Crystals that contain thorium: density, shear modulus, elastic constant C44 and density of states near the Fermi level

Below you'll find density, shear modulus, elastic constant C44 and density of states near the Fermi level for 13 crystals that contain thorium. These are calculated values. I used the unnamed code with r2SCAN.

| crystal | structure | density (g/cm³) | shear modulus (GPa) | C44 (GPa) | DOS within 0.2 eV of the Fermi level (states/eV per atom) |
|---|---|---|---|---|---|
| ThRu2 | cubic Laves | 12.963 | 8.75 | 12.48 | 1.185 |
| ThPb2 | P4/nmm | 11.454 | 15.92 | 2.77 | 0.611 |
| ThMg2 | cubic Laves | 5.962 | 20.16 | 16.94 | 0.841 |
| ThOs2 | cubic Laves | 17.865 | 27.60 | 27.15 | 0.810 |
| ThSn3 | Cu3Au type | 9.156 | 30.37 | 40.69 | 0.703 |
| ThSb2 | P4/nmm | 8.833 | 34.58 | 24.36 | 0.372 |
| ThAs | CsCl type | 10.479 | 36.01 | 29.51 | 0.785 |
| ThPt3 | Cu3Au type | 18.099 | 45.33 | 40.33 | 0.523 |
| ThPd2Ge2 | I4/mmm | 10.356 | 48.89 | 60.67 | 0.424 |
| ThC | rock salt | 10.509 | 77.36 | 85.41 | 0.394 |
| ThRh3 | Cu3Au type | 13.002 | 78.59 | 85.32 | 0.835 |
| ThIr2 | cubic Laves | 18.115 | 80.79 | 100.38 | 0.911 |
| ThOs2Ge2 | I4/mmm | 13.685 | 83.55 | 82.75 | 0.489 |

For elastic constant C44, ThIr2 is at the top with 100.38 GPa. ThPb2 is at the bottom with 2.77 GPa. There is a rough trend. A higher shear modulus mostly comes with a higher elastic constant C44. It doesn't hold for every pair. ThAs has a shear modulus of 36.01 GPa and ThSn3 one of 30.37 GPa. Still, the elastic constant C44 of ThAs (29.51 GPa) is lower than that of ThSn3 (40.69 GPa).